The following table covers 6 point defects in crystals that contain magnesium. Their defect formation energy and outward shift of the neighbours are not measured values but results of SevenNet-0 calculations that I carried out with SevenNet.

```
crystal   crystal structure                                                                defect  defect formation energy (eV)  mean outward shift of neighbours (Å)
MgO                P6_3/mmc                                           O vacancy, cell of 31 atoms                         6.335                                 0.011
RbMgF3     cubic perovskite                                          Rb vacancy, cell of 39 atoms                         4.899                                 0.040
Mg7Zn                 P-6m2                                   Mg-on-Zn antisite, cell of 48 atoms                         0.020                                 0.057
Mg2Zn3S5                R3m                     Mg-on-Zn antisite (site 3 of 3), cell of 30 atoms                        -1.185                                 0.064
MgF2                 rutile  F vacancy, +1.5% biaxial strain in the (001) plane, cell of 23 atoms                         5.162                                 0.195
Mg3CdF8                P2/m                            Mg vacancy (site 2 of 2), cell of 23 atoms                        12.040                                 0.213
```

Among these crystals, the outward shift of the neighbours reaches its maximum of 0.213 Å for the Mg vacancy in Mg3CdF8 and its minimum of 0.011 Å for the O vacancy in MgO. In this table, the outward shift of the neighbours and the defect formation energy show no clear relation to each other. The 3 crystals that contain fluorine have a mean outward shift of the neighbours of 0.149 Å, and the others one of 0.044 Å. I treat the defects as neutral and give their energies for exchange of atoms with the pure elements.